Listed here are 14 crystals of space group Pm that contain nitrogen together with their band gaps. The values were computed with LDA in GPAW 26.7.0. Before these calculations, the structures were relaxed with PBE, which is not the method used here. Mean atomic masses follow from the formulas alone and are not part of the computed results.

```
crystal,mean atomic mass (u),band gap (eV)
Ta3Nb3C2N4,75.1,0.0
Si2GeN4,26.4,3.5
Al3Ga2InN6,34.9,1.9
ScAlGa2N4,33.4,2.6
AlIn5Sb3N3,84.0,0.0
AlGaB2N4,21.8,3.8
Al2Ga3In3N8,45.0,1.0
Zr3Si2GeN8,36.8,1.9
ScAlB2N4,18.7,1.8
Sc3Al3In2N8,34.8,1.7
Hf2Ti3Mo3N8,56.3,0.0
Al5InN6,27.8,2.2
Al3In2B3N8,28.4,0.9
MgPd3N3F3,44.3,0.0
```

A higher mean atomic mass mostly goes together with a smaller band gap in this table. ScAlGa2N4 and ScAlB2N4 do not follow the tendency. The mean atomic mass is 33.4 u for ScAlGa2N4 and 18.7 u for ScAlB2N4, so higher for ScAlGa2N4, while the band gap of ScAlGa2N4 (2.6 eV) is larger than that of ScAlB2N4 (1.8 eV). The 4 crystals that contain gallium have a mean band gap of 2.3 eV. The others have a mean of 1.2 eV.